Computed formation energy and volume per atom for crystals that contain nitrogen

For 8 crystals that contain nitrogen, the formation energy and volume per atom given below were calculated at the PET-OMAD-S+D3(BJ) level using UPET.

<table>
<tr><th>crystal</th><th>formation energy (eV/atom)</th><th>volume per atom (Å³)</th></tr>
<tr><td>BaCSNCl (P2_1/m)</td><td>-1.213</td><td>21.62</td></tr>
<tr><td>Y2Sc3AlN6 (C2/m)</td><td>-1.909</td><td>11.49</td></tr>
<tr><td>HfSi5N8 (Pm)</td><td>-1.268</td><td>11.26</td></tr>
<tr><td>YBe2N2Cl (P-6m2)</td><td>-1.185</td><td>11.24</td></tr>
<tr><td>GaAlN2 (Cm)</td><td>-1.117</td><td>10.73</td></tr>
<tr><td>Si5GeN8 (I-4)</td><td>-1.096</td><td>9.75</td></tr>
<tr><td>GaN (rock salt)</td><td>-0.301</td><td>9.23</td></tr>
<tr><td>Si3C3N8 (P-6)</td><td>-0.327</td><td>8.07</td></tr>
</table>

- In terms of formation energy, GaN (-0.301 eV/atom) and Y2Sc3AlN6 (-1.909 eV/atom) mark the two ends of the range.
- Formation energy and volume per atom broadly run against each other in this set, with a higher formation energy usually matched by a smaller volume per atom.
- The tendency does not hold for BaCSNCl compared with Y2Sc3AlN6. Although the formation energy of BaCSNCl is higher, -1.213 eV/atom as opposed to -1.909 eV/atom, its volume per atom of 21.62 Å³ is larger than the 11.49 Å³ of Y2Sc3AlN6.